### Computed effective electron mass and minimum direct gap of selected crystals of three elements

Listed are 6 crystals of three elements together with their effective electron mass and minimum direct gap. The values were calculated in GPAW with PBE+D3. Relaxation of the crystal structures had been carried out beforehand with r2SCAN+D3(BJ).

```
crystal   structure  electron mass (mₑ)  minimum direct gap (eV)
BiSbTe3        P2/m               0.101                      0.3
B2PN          P-6m2               0.103                      0.4
Ga4TeSe3         Cm               0.124                      0.7
Ga7InSe8       P3m1               0.116                      0.8
ZnSn2O3        Cmm2               0.491                      1.4
ZnSnO2         P4mm               0.313                      1.9
```

The effective electron mass and the minimum direct gap tend to increase together: where the effective electron mass is larger, the minimum direct gap is mostly larger too. Ga4TeSe3 and Ga7InSe8 illustrate that the relation is not strict: Ga4TeSe3 has the larger effective electron mass of the two (0.124 mₑ against 0.116 mₑ), yet the smaller minimum direct gap (0.7 eV against 0.8 eV). The effective electron mass ranges from 0.101 mₑ for BiSbTe3 to 0.491 mₑ for ZnSn2O3.